This table gives the distance to the site's neighbours and change in volume per atom of 8 vanadium-doped crystals as calculated with PBE in VASP 6.6.1.

\begin{tabular}{lrrrr}
\hline
crystal & crystal structure & defect & mean distance to neighbours (Å) & change in volume (\%) \\
\hline
HfSi2 & Fddd & V-doped, cell of 36 atoms & 2.902 & -1.702 \\
Nb & bcc & V-doped, cell of 32 atoms & 2.818 & -0.733 \\
TiCoNiSi3 & R3m & V-doped, −1\% biaxial strain in the (0001) plane, cell of 24 atoms & 2.573 & -0.769 \\
Co3W & P6\_3/mmc & V-doped, cell of 24 atoms & 2.528 & -0.828 \\
MoP2 & P6\_3/mmc & V-doped, cell of 24 atoms & 2.370 & -1.062 \\
Ti5C2N3 & C2/m & V-doped, cell of 30 atoms & 2.129 & -0.755 \\
MgCdSn2O6 & R3 & V-doped, cell of 40 atoms & 1.981 & -1.258 \\
ReO3 & ReO3 type & V-doped, cell of 32 atoms & 1.901 & -0.932 \\
\hline
\end{tabular}

No crystal here exceeds V-doped Nb in change in volume per atom, which reaches −0.733 %, and none falls below V-doped HfSi2, which comes to −1.702 %. The change in volume per atom and the distance to the site's neighbours show no clear relation in this table.